The values of net spin moment per atom, Fermi velocity and degree of spin polarisation near the Fermi level below were calculated, not measured. They cover 6 crystals of three elements and were obtained with MS2 in GPAW. These calculations start from structures already relaxed with PBE. The mean atomic mass comes directly from the formula, not from the calculations.

```
crystal  structure  net moment per atom (μB)  mean Fermi velocity (×10⁵ m/s)  mean atomic mass (u)  degree of spin polarisation (%)
Al2CoCu     P4/mmm                       0.2                            6.67                    44                            10.35
Ti2AlCo     P4/mmm                       0.2                            2.49                    45                            12.61
TiInAs2       P3m1                       0.2                            2.56                    78                            90.24
Ni2PBr         R3m                       0.3                            2.74                    57                            41.92
MnNi2Ge    Heusler                       1.0                            4.70                    61                            20.61
Co2AgIr     P4/mmm                       1.3                            4.15                   104                            45.56
```

Sorting by the degree of spin polarisation near the Fermi level roughly sorts the crystals by the mean atomic mass as well, in the same direction. One exception involves TiInAs2 and Co2AgIr. Of the two, TiInAs2 has the higher degree of spin polarisation near the Fermi level, 90.24 % to 45.56 %. Its mean atomic mass, at 78 u, is lower than the 104 u of Co2AgIr. For the degree of spin polarisation near the Fermi level, Al2CoCu marks the low end of the table and TiInAs2 the high end.